## Calculated mean nearest-neighbour distance, band gap and surface energy of films with (001) faces that contain oxygen

Values: mean nearest-neighbour distance, band gap and surface energy of 9 films with (001) faces that contain oxygen, obtained from PBEsol calculations run in VASP 6.6.1.

| crystal | crystal structure | film | mean nearest-neighbour distance (Å) | band gap (eV) | surface energy (J/m²) |
|---|---|---|---|---|---|
| LiTiO2(001) | I4_1/amd | 8.4 Å | 2.0003 | 0.0 | 0.917 |
| CrO2(001) | P4_2/mnm | 7.2 Å | 1.7759 | 0.0 | 1.792 |
| SnO2(001) | Pbcn | 10.5 Å | 2.0250 | 0.6 | 1.568 |
| Ba2ZnO3(001) | C2/c | 12.4 Å | 2.1570 | 2.4 | 0.777 |
| LaGaO3(001) | Pnma | 8.3 Å | 2.0232 | 2.7 | 1.179 |
| Ti2GeO6(001) | C2 | 11.9 Å | 1.7372 | 3.4 | 1.559 |
| RbTcO4(001) | I4_1/a | 6.5 Å | 1.9093 | 3.6 | 0.128 |
| NaClO3(001) | P2_1/m | 6.2 Å | 1.7049 | 5.4 | 0.099 |
| NaClO4(001) | Cmcm | 14.2 Å | 1.6099 | 5.5 | 0.105 |

Crystals with a larger band gap mostly have a lower surface energy. Ti2GeO6(001) goes against this: its band gap is larger than that of LiTiO2(001) (3.4 eV against 0.0 eV), yet its surface energy is higher (1.559 J/m² against 0.917 J/m²).